For 7 crystals that contain gallium I calculated the density of states near the Fermi level, Fermi velocity, volume per atom and formation energy with r2SCAN+SOC, using the unnamed code, and collected the results in the table below.

| crystal | DOS within 0.2 eV of the Fermi level (states/eV per atom) | mean Fermi velocity (×10⁵ m/s) | volume per atom (Å³) | formation energy (eV/atom) |
|---|---|---|---|---|
| TiGa2 (I4/mmm) | 0.58 | 4.857 | 15.974 | -0.22 |
| Ga2CuIr (P4/mmm) | 0.35 | 4.661 | 13.551 | -0.19 |
| LaGa2 (P6/mmm) | 0.46 | 5.172 | 23.910 | -0.82 |
| Ta2GaC (R3m) | 0.35 | 5.228 | 14.117 | -0.61 |
| GaMo2C (R3m) | 0.49 | 4.745 | 13.140 | -0.15 |
| ZnGaCuIr (I-4m2) | 0.31 | 7.096 | 13.289 | -0.25 |
| ScGa2Ru (Heusler) | 0.40 | 5.680 | 15.277 | -0.57 |

Looking down the columns, crystals with a higher formation energy usually show a smaller volume per atom. For TiGa2 and Ta2GaC, the formation energy is -0.22 eV/atom and -0.61 eV/atom, and the volume per atom is 15.974 Å³ and 14.117 Å³. Here the crystal with the higher formation energy has the larger volume per atom, against the tendency. The formation energy ranges from -0.82 eV/atom for LaGa2 up to -0.15 eV/atom for GaMo2C.